## Table of effective hole mass, band gap, mean nearest-neighbour distance and density for crystals that contain arsenic

The effective hole mass, band gap, mean nearest-neighbour distance and density of 14 crystals that contain arsenic are listed below. They were computed with GPAW, using r2SCAN.

```
crystal        structure  hole mass (mₑ)  band gap (eV)  mean nearest-neighbour distance (Å)  density (g/cm³)
Ca4As2Se           P-6m2            0.99           0.38                                 2.80            2.496
SrAl2As2        P6_3/mmc            0.19           0.47                                 2.66            3.895
Al2GaBAs4             Cm            0.24           0.55                                 2.28            4.389
Al3GaSbAs3          Amm2            0.22           0.56                                 2.49            4.212
Ga2CdSiAs4         I-42m            0.13           0.80                                 2.42            5.133
Al2GaIn2SbAs4         Cm            0.15           0.87                                 2.51            4.914
Al2InSbAs2         I-4m2            0.18           1.14                                 2.55            4.551
Al4Cu2AsPSe4        C222            0.50           1.22                                 2.40            4.186
Al2B3As5              C2            0.24           1.25                                 2.17            4.483
ScAlAs2            P-4m2            0.91           1.26                                 2.52            3.591
AlGa2As3              Cm            0.16           1.26                                 2.46            4.724
Al5AsP4             Imm2            0.45           1.77                                 2.38            2.635
Al5AsP4              I-4            0.35           1.90                                 2.38            2.636
Sc2AsPO8           I-4m2            2.99           4.93                                 1.71            4.036
```

Most crystals with a larger effective hole mass have a lower density. The rule is not strict. The tendency fails for Sc2AsPO8 and Al5AsP4 (Imm2). Of the two, Sc2AsPO8 has the larger effective hole mass, with 2.99 mₑ against 0.45 mₑ. But the density of Sc2AsPO8 is higher: 4.036 g/cm³ against 2.635 g/cm³. Al2GaBAs4 and SrAl2As2 also depart from the trend. With 0.24 mₑ, Al2GaBAs4 has a larger effective hole mass than SrAl2As2, which has 0.19 mₑ. The density of Al2GaBAs4 (4.389 g/cm³) is still higher than the density of SrAl2As2 (3.895 g/cm³). Of all crystals in the table, Sc2AsPO8 has the largest effective hole mass, at 2.99 mₑ. The smallest effective hole mass belongs to Ga2CdSiAs4, at 0.13 mₑ.